Table of minimum direct gaps, crystals with the zinc-blende structure

We calculated minimum direct gaps for 7 crystals with the zinc-blende structure. The runs used PBE0 in PySCF 2.15.1. Results are in the table. Structures were not relaxed in these runs. They had been relaxed earlier with PBE. Note on the mass column: it is taken from the formula and was not calculated.

| crystal | mean atomic mass (u) | minimum direct gap (eV) |
|---|---|---|
| InAs | 94.87 | 0.519 |
| CdS | 72.23 | 2.518 |
| BSb | 66.28 | 4.359 |
| SnC | 65.36 | 2.837 |
| BAs | 42.87 | 4.829 |
| BP | 20.89 | 5.048 |
| BN | 12.41 | 11.234 |

Sorting by mean atomic mass roughly reverses the order by minimum direct gap. A higher mean atomic mass mostly means a smaller minimum direct gap. The trend fails for BSb and SnC. Of the two, BSb has the higher mean atomic mass, at 66.28 u against 65.36 u. Yet its minimum direct gap of 4.359 eV is larger than the 2.837 eV of SnC. BN has the largest minimum direct gap in the table, at 11.234 eV. InAs has the smallest, at 0.519 eV.